### Crystals of space group P3, with density and volume per atom

We calculated the density and volume per atom of 10 crystals of space group P3 with MACE-MPA-0, using MACE. The table collects the results. The mean atomic mass is read off the formula. It is not an output of the calculations.

```
crystal        mean atomic mass (u)  density (g/cm³)  volume per atom (Å³)
CaLi2MgAsPO8                     22              3.3                11.309
SrLi2MgAsPO8                     26              3.7                11.603
BaLi2MgAsPO8                     29              4.0                12.030
RbKAl2Ge2O8                      32              3.3                16.422
Ba2SrSi6N2O12                    33              3.9                13.993
Ti2GeSnO8                        35              2.5                22.953
Ba2Al3GaO8                       40              4.2                15.778
K4TaSbO6                         46              4.3                17.907
LiAgI2O6                         46              4.7                16.373
Si3Sn                            51              3.5                23.858
```

Crystals with a larger volume per atom mostly have a higher mean atomic mass too. Compare Ti2GeSnO8 and LiAgI2O6. The volume per atom of Ti2GeSnO8 is larger, 22.953 Å³ against 16.373 Å³, but its mean atomic mass is lower: 35 u against 46 u. Swapping one element for the next one down its group raises the volume per atom each time: CaLi2MgAsPO8 11.309 Å³, SrLi2MgAsPO8 11.603 Å³, BaLi2MgAsPO8 12.030 Å³.